Below are 10 films with (001) faces that contain oxygen with their electron affinity, minimum direct gap and surface energy, as calculated in Quantum ESPRESSO with PBE.

\begin{tabular}{lrrrrr}
\hline
crystal & crystal structure & film & electron affinity (eV) & minimum direct gap (eV) & surface energy (J/m²) \\
\hline
Ba2HfO4(001) & I4/mmm & 13.5 Å & 0.95 & 2.81 & 0.50 \\
ZrO2(001) & P4\_2/mnm & 8.2 Å & 2.20 & 3.04 & 1.76 \\
HfSiO4(001) & P2\_1/c & 7.5 Å & 2.57 & 3.18 & 1.05 \\
TaAlO4(001) & P2/c & 7.4 Å & 3.61 & 2.99 & 1.47 \\
CO2(001) & P4\_12\_12 & 7.1 Å & 3.70 & 5.63 & -0.74 \\
TiO2(001) & Pnma & 9.1 Å & 4.09 & 2.68 & 0.74 \\
LiO2(001) & Pnnm & 5.3 Å & 4.25 & 0.40 & 0.20 \\
ZnO(001) & rock salt & 4.3 Å & 4.48 & 2.13 & 0.57 \\
AlGaO3(001) & C2/m & 11.2 Å & 5.60 & 1.51 & 1.97 \\
GeSnO4(001) & P2\_1/c & 7.7 Å & 6.06 & 1.15 & 1.24 \\
\hline
\end{tabular}

The largest electron affinity in the table belongs to GeSnO4(001) (6.06 eV), the smallest electron affinity to Ba2HfO4(001) (0.95 eV). There is a rough trend that the minimum direct gap is smaller where the electron affinity is larger.

CO2(001) and Ba2HfO4(001) do not follow this. The electron affinity of CO2(001) is larger (3.70 eV versus 0.95 eV), but its minimum direct gap of 5.63 eV is larger than the 2.81 eV of Ba2HfO4(001). We see this again for AlGaO3(001) compared with LiO2(001): the electron affinity is 5.60 eV for AlGaO3(001) and 4.25 eV for LiO2(001), so AlGaO3(001) has the larger electron affinity, but the minimum direct gap of AlGaO3(001) is larger at 1.51 eV versus 0.40 eV.